**A look at mean nearest-neighbour distance, formation energy and band gap in crystals that contain oxygen**

Here 13 crystals that contain oxygen are set side by side by their mean nearest-neighbour distance, formation energy and band gap. Every value was computed with r2SCAN+rVV10 using VASP.

```
crystal      structure  mean nearest-neighbour distance (Å)  formation energy (eV/atom)  band gap (eV)
SrO          rock salt                                2.576                     -3.0741            3.7
Ge4TeSeO2           Pm                                2.219                     -0.5403            0.0
ZrTiPb2O6        Fm-3m                                2.144                     -2.7196            2.8
ZnCdSnO3          P4mm                                2.127                     -1.1280            0.0
AuO2              R-3m                                2.099                      0.1809            0.0
CsNaTa2O6         Amm2                                2.089                     -2.8375            2.8
GaInO3            Pnma                                2.012                     -2.0177            2.5
CuO               Cmce                                1.960                     -0.6512            0.0
CO         zinc blende                                1.873                      2.3626            0.0
Mg2ZrSiO6           R3                                1.871                     -3.2305            5.3
CrHg2O4           C2/c                                1.811                     -1.1604            0.8
WO3            P-42_1m                                1.785                     -2.2829            1.6
B2O3              R-3c                                1.368                     -2.5600            5.4
```

The band gap and the formation energy tend to pull in opposite directions: where the band gap is larger, the formation energy is usually lower. Not every crystal follows suit. Although B2O3 exceeds SrO in band gap, with 5.4 eV against 3.7 eV, its formation energy of -2.5600 eV/atom is higher than that of SrO, which is -3.0741 eV/atom. Mg2ZrSiO6 has the lowest formation energy in the table (-3.2305 eV/atom), and CO the highest (2.3626 eV/atom).